Below are calculated values of the minimum direct gaps for 18 crystals that contain indium. The method throughout was PBE0, run in VASP. Before these calculations, all structures were relaxed with PBEsol. The mean atomic mass given in the table is simply taken from the formula of each crystal.

```
crystal     structure  mean atomic mass (u)  minimum direct gap (eV)
ScAl2InO6       P-3m1                    31                    5.537
CuInS2           P3m1                    61                    2.318
GaIn3P4         P-43m                    67                    2.447
ScInN2           R-3m                    47                    4.445
YSc4InN6         P4mm                    39                    1.833
VInO4            P2/c                    38                    3.716
Ga5InN6        P4/mmm                    46                    2.868
ScAlIn2O6          R3                    40                    4.996
InCuW2O8           P2                    56                    2.266
Ga2InN3          C222                    49                    2.577
AlInO3       P6_3/mmc                    38                    5.084
AlInBN3          P3m1                    32                    2.791
ScAlInN3           Cm                    38                    3.941
YGa2InO6        P-3m1                    44                    4.567
AlGa4In2P7       Imm2                    54                    2.786
GaIn2As3        I-4m2                    87                    1.145
Ga5InAs4P2         Pm                    69                    2.107
In6SbAs5         P3m1                    99                    0.556
```

There is a general tendency in the table for a higher mean atomic mass to go with a smaller minimum direct gap, although it does not hold for every pair. Compare AlGa4In2P7 and YSc4InN6. Although AlGa4In2P7 has the higher mean atomic mass (54 u, with 39 u for YSc4InN6), its minimum direct gap is larger, at 2.786 eV against 1.833 eV. The largest minimum direct gap in the table belongs to ScAl2InO6 (5.537 eV), and the smallest to In6SbAs5 (0.556 eV). Averaged over the 3 crystals that contain arsenic, the minimum direct gap is 1.269 eV. For the remainder the average is 3.478 eV.